This table holds calculated density and mean nearest-neighbour distance for 11 crystals that contain germanium. The method was r2SCAN, and the unnamed program. The column for mean atomic mass is obtained from the formula of each crystal and not from the calculations. The calculations do not establish that every one of these crystals can be produced. Some of them exist only on paper.

| crystal | mean atomic mass (u) | density (g/cm³) | mean nearest-neighbour distance (Å) |
|---|---|---|---|
| Si4Ge3SnC2 (Cm) | 47 | 4.482 | 2.0830 |
| Cs4GeSnI12 (R-3m) | 125 | 4.595 | 3.1190 |
| SrGaGeH (P3m1) | 58 | 5.000 | 2.1103 |
| MgGeSnO5 (Amm2) | 37 | 5.200 | 1.9306 |
| Ge7Sn (Cm) | 78 | 5.356 | 2.4807 |
| ZrTi3Si4Ge4 (C222) | 53 | 5.681 | 2.5946 |
| CdCuAgGeTe4 (I-4) | 108 | 5.924 | 2.6356 |
| Ni2SiGe (Pmc2_1) | 55 | 7.189 | 2.2907 |
| TiRuGe (P-62m) | 74 | 8.216 | 2.5306 |
| HfGeSe (P4/nmm) | 110 | 9.707 | 2.7381 |
| NiPtGe2 (Pmn2_1) | 100 | 11.054 | 2.4232 |

The largest mean nearest-neighbour distance in the table is that of Cs4GeSnI12, at 3.1190 Å, and the smallest is that of MgGeSnO5, at 1.9306 Å. As a tendency, the crystals whose mean atomic mass is higher also show a larger mean nearest-neighbour distance. Against the tendency, NiPtGe2 shows a higher mean atomic mass than ZrTi3Si4Ge4 (100 u against 53 u) together with a smaller mean nearest-neighbour distance (2.4232 Å against 2.5946 Å).